Volume per atom, Young's modulus, Debye temperature and longitudinal speed of sound for a set of crystals of space group I-4m2 that contain selenium

For 13 crystals of space group I-4m2 that contain selenium, I calculated the volume per atom, Young's modulus, Debye temperature and longitudinal speed of sound with PET-OMAD-S in UPET. The results are in the table below.

| crystal | volume per atom (Å³) | Young's modulus (GPa) | elastic Debye temperature (K) | longitudinal speed of sound (km/s) |
|---|---|---|---|---|
| Zn2HgTe2Se | 28.1 | 53 | 191.7 | 3.4 |
| Mg2Zn2CdSe5 | 25.0 | 49 | 228.6 | 4.1 |
| Zn8Te4Se3S | 24.7 | 67 | 248.1 | 4.1 |
| MgScSe2I | 28.8 | 39 | 204.5 | 3.9 |
| Cd5Se4S | 27.4 | 41 | 183.4 | 3.6 |
| LiIn2BiSe2 | 29.5 | 27 | 142.4 | 2.8 |
| Mg5Se4S | 25.4 | 36 | 237.5 | 4.6 |
| Zn2BeSe3 | 20.5 | 86 | 310.7 | 4.7 |
| ZnBeTeSe | 22.2 | 83 | 293.2 | 4.4 |
| Cd2HgSe3 | 28.4 | 40 | 164.6 | 3.3 |
| Cd2HgTe2Se | 32.2 | 34 | 145.0 | 3.0 |
| Zn8Te4SeS3 | 23.8 | 72 | 264.6 | 4.2 |
| Hg5SeS4 | 26.0 | 38 | 150.8 | 3.1 |

There is a general tendency for the Debye temperature to be higher where the Young's modulus is higher. This does not hold for Cd5Se4S and Mg5Se4S. The Young's modulus of Cd5Se4S is higher, at 41 GPa against 36 GPa, but its Debye temperature is lower, at 183.4 K against 237.5 K.